In the table I have put together the electron affinity and band gap of 10 films that contain selenium. I calculated every value myself in GPAW at the HSE06@PBE level. The crystal structures used here had already been relaxed with PBE.

```
crystal          crystal structure    film  electron affinity (eV)  band gap (eV)
Zn3TeSeS(010)                   Cm   6.1 Å                   3.362          2.916
NaSbSeS(11-20)                 R3m  10.2 Å                   3.461          1.563
GeSnTeSe(11-20)                R3m   4.2 Å                   3.656          1.527
BiSbSe3(100)                  Pnma   5.8 Å                   4.275          1.454
Ga2Se3(010)                     Cc  12.0 Å                   3.905          2.110
SnSeS(110)                    Imma   8.1 Å                   5.006          1.415
ZnCdSe2(11-20)                 R3m   8.4 Å                   4.008          2.349
BeCd2Se2S(010)                Imm2  12.3 Å                   3.816          2.187
Cd2SeS(11-20)                  R3m   4.3 Å                   3.693          2.806
Al2SeS(100)                 Pmn2_1   3.7 Å                   3.089          3.044
```

There is a rough trend in the table. The crystals with a larger band gap usually have a smaller electron affinity. For ZnCdSe2(11-20) and GeSnTeSe(11-20), the relation is reversed. The band gap of ZnCdSe2(11-20) is larger (2.349 eV against 1.527 eV), but its electron affinity is larger (4.008 eV against 3.656 eV). Likewise, BeCd2Se2S(010) has a larger band gap than NaSbSeS(11-20) (2.187 eV and 1.563 eV), while the electron affinity I calculated for BeCd2Se2S(010), 3.816 eV, is larger than the 3.461 eV I got for NaSbSeS(11-20). The electron affinity ranges from 3.089 eV for Al2SeS(100) to 5.006 eV for SnSeS(110).